# Crystals of space group Amm2 that contain oxygen: formation energy, volume per atom, band gap and density

Listed: formation energy, volume per atom, band gap and density of 10 crystals of space group Amm2 that contain oxygen, computed with r2SCAN in the unnamed code.

```
crystal     formation energy (eV/atom)  volume per atom (Å³)  band gap (eV)  density (g/cm³)
CsNO                           -0.2468                  21.0            0.0             4.30
Sr2Ni2S5O                      -1.1228                  18.7            0.0             4.17
Ba2TaBiO6                      -2.6475                  16.9            1.1             7.48
TaNb2AsO10                     -2.4237                  15.9            3.5             4.50
Ca5ZnO6                        -2.8202                  15.5            2.5             3.24
Sr2ZrHfO6                      -3.5805                  14.1            4.2             6.35
WMoO5                          -2.1432                  13.1            0.0             6.52
BaSrRu2O6                      -1.9095                  12.6            0.0             6.87
Zr3TiO8                        -3.5609                  11.0            3.2             5.66
MgCuO2                         -1.7566                  10.8            0.0             4.61
```

Where the band gap is larger, the formation energy is usually lower. The trend is not followed by TaNb2AsO10 and Ca5ZnO6. The band gap of TaNb2AsO10 is larger (3.5 eV, against 2.5 eV for Ca5ZnO6), while the formation energy of TaNb2AsO10, at -2.4237 eV/atom, is higher than the -2.8202 eV/atom of Ca5ZnO6.